The entries in the table are the minimum optical phonon frequency, minimum direct gap and density of 6 crystals that contain oxygen, computed with r2SCAN in VASP.

| crystal | structure | min. optical phonon at Γ (cm⁻¹) | minimum direct gap (eV) | density (g/cm³) |
|---|---|---|---|---|
| CaMgO2 | Pmmn | 82.52 | 5.04 | 3.45 |
| TiGeO3 | cubic perovskite | -241.87 | 2.46 | 4.87 |
| GeSnO4 | I-4m2 | 151.93 | 2.63 | 5.87 |
| La2TeO2 | I4/mmm | 72.84 | 2.59 | 6.49 |
| GaAuO2 | P6_3/mmc | 30.43 | 2.05 | 10.26 |
| Au4SO | P-43m | 41.34 | 1.36 | 11.24 |

The density ranges from 3.45 g/cm³ for CaMgO2 to 11.24 g/cm³ for Au4SO. The density and the minimum direct gap run roughly against each other: a higher density usually comes with a smaller minimum direct gap. The trend does not hold for GeSnO4 and TiGeO3. With 5.87 g/cm³, GeSnO4 has the higher density (against 4.87 g/cm³ for TiGeO3), but its minimum direct gap is larger: 2.63 eV against 2.46 eV. The phonon frequencies are collected in the table. Following common practice, an imaginary frequency is written with a negative sign, and its presence means that this form of the structure is not stable.